**Computed effective hole mass and shear modulus for a set of crystals of space group P-3m1**

We begin with a table of 7 crystals of space group P-3m1 and their effective hole mass and shear modulus. The values come from calculations with PBE, carried out in Quantum ESPRESSO 7.5.

\begin{tabular}{lrr}
\hline
crystal & hole mass (mₑ) & shear modulus (GPa) \\
\hline
CsTlBr2 & 1.650 & 5.3 \\
KTlCl2 & 1.347 & 7.6 \\
KTlI2 & 1.227 & 5.4 \\
KTlBr2 & 1.196 & 6.5 \\
Lu2O3 & 0.775 & 43.8 \\
Sc2GaN3 & 0.621 & 104.1 \\
Sc2InN3 & 0.409 & 114.4 \\
\hline
\end{tabular}

There is a tendency in the table for the shear modulus to be lower where the effective hole mass is larger. We should not read too much into this tendency. For KTlCl2 the effective hole mass is 1.347 mₑ and for KTlI2 it is 1.227 mₑ, so KTlCl2 has the larger effective hole mass. Its shear modulus, however, is higher, at 7.6 GPa against 5.4 GPa. The shear modulus of Sc2InN3, 114.4 GPa, is the highest in the table, while that of CsTlBr2, 5.3 GPa, is the lowest. On average, the shear modulus is 6.2 GPa for the 4 crystals that contain thallium and 87.4 GPa for the rest.